We look at 8 crystals that contain sodium. The table gives their mean nearest-neighbour distance, formation energy and transverse speed of sound. The values were calculated in the unnamed plane-wave code with PBEsol.

```
crystal,structure,mean nearest-neighbour distance (Å),formation energy (eV/atom),transverse speed of sound (km/s)
BaNaNb2O6,P4/mmm,2.172,-2.78,4.31
NaMnP,P4/nmm,2.471,-0.46,3.04
NaLi2Lu3Rh3Sb3,Imm2,2.801,-0.74,2.36
NaSbTe2,R-3m,3.100,-0.44,1.81
BaNa2CdSb2,Pmc2_1,3.123,-0.62,1.68
NaAgCl2,Pmmm,2.735,-1.13,1.68
NaLiGa2Se4,C222_1,2.462,-0.81,1.47
NaAuO,Cmme,2.059,-0.72,0.96
```

BaNaNb2O6 has the highest transverse speed of sound in the table, 4.31 km/s. The lowest transverse speed of sound belongs to NaAuO, with 0.96 km/s. Sort the crystals by mean nearest-neighbour distance. The transverse speed of sound then rises and falls without a clear trend. NaMnP and NaLiGa2Se4 have nearly the same mean nearest-neighbour distance, 2.471 Å and 2.462 Å. Their transverse speed of sound differs clearly: 3.04 km/s against 1.47 km/s.